Calculated change in volume per atom and density of states near the Fermi level of point defects in crystals that contain aluminium

The table lists the change in volume per atom and density of states near the Fermi level of 16 point defects in crystals that contain aluminium. All values come from calculations with LDA in VASP 6.6.1.

| crystal | crystal structure | defect | change in volume (%) | DOS within 0.4 eV of the Fermi level (states/eV per atom) |
|---|---|---|---|---|
| ZrHfAl | Ima2 | 25% W | −3.9 | 0.8 |
| Al3InC3 | P-6m2 | 16.7% N | −2.7 | 0.2 |
| TiAl2 | I4_1/amd | Si-doped, cell of 24 atoms | −0.9 | 0.5 |
| Al4CuRu | R-3m | 25% Zn | −0.5 | 0.4 |
| Li2AlAg | F-43m | Zn-doped, cell of 32 atoms | −0.3 | 0.3 |
| TiNb3Al2C2 | P3m1 | N-doped, cell of 32 atoms | −0.3 | 0.4 |
| AlCu | C2/m | 6.67% Ga | 0.0 | 0.2 |
| AlW3C2 | P6_3/mmc | 25% In | 1.4 | 0.6 |
| Al6NiRu | P-6m2 | Ag-doped, cell of 32 atoms | 1.4 | 0.3 |
| Al10CoMo | R-3 | Ga-doped, cell of 48 atoms | 1.7 | 0.5 |
| AlNi | CsCl type | In-doped, cell of 32 atoms | 1.8 | 0.4 |
| Al2Cu | I4/mcm | Au-doped, cell of 24 atoms | 2.6 | 0.3 |
| NbCrAlC | P6_3mc | Cl-doped, cell of 32 atoms | 2.7 | 0.6 |
| Al8Co3Ni4Rh | P4/mmm | 12.5% Cd | 3.0 | 0.5 |
| Al2Ga2AsN3 | Cm | 25% Pb | 5.3 | 0.2 |
| AlInSbN | R3m | 25% Se | 10.4 | 0.2 |

The density of states near the Fermi level and the change in volume per atom show no clear relation in this table. The table places AlInSbN with 25% Se at the top in change in volume per atom with 10.4 % and ZrHfAl with 25% W at the bottom with −3.9 %.